The following table contains 15 crystals of two elements. For each, the density and Fermi velocity were computed with optB86b-vdW in VASP 6.6.1.

```
crystal   structure  density (g/cm³)  mean Fermi velocity (×10⁵ m/s)
NbTe2     CdI2 type            7.290                             4.4
VB2          P6/mmm            5.141                             4.8
TaAl3        I4/mmm            6.870                             3.2
PaIr3    Cu3Au type           19.880                             6.1
ZnFe      CsCl type            8.268                             2.8
TiN       rock salt            5.421                             7.0
InS       rock salt            5.428                             7.6
AgF       rock salt            7.036                             2.1
TiNi         P4/nmm            6.613                             2.1
NiSn      NiAs type            8.583                             6.8
Ag3Sn         P-3m1            9.476                            11.2
ZrHf          P-3m1           10.014                             3.3
SnAs      rock salt            6.685                            14.0
AlMo           Cmme            6.549                             4.8
AlCu           P3m1            5.455                             8.1
```

For the 3 crystals that contain tin, the Fermi velocity averages 10.7 ×10⁵ m/s. The corresponding figure for the other crystals is 4.7 ×10⁵ m/s. The Fermi velocity and the density do not appear to be related in any systematic way here.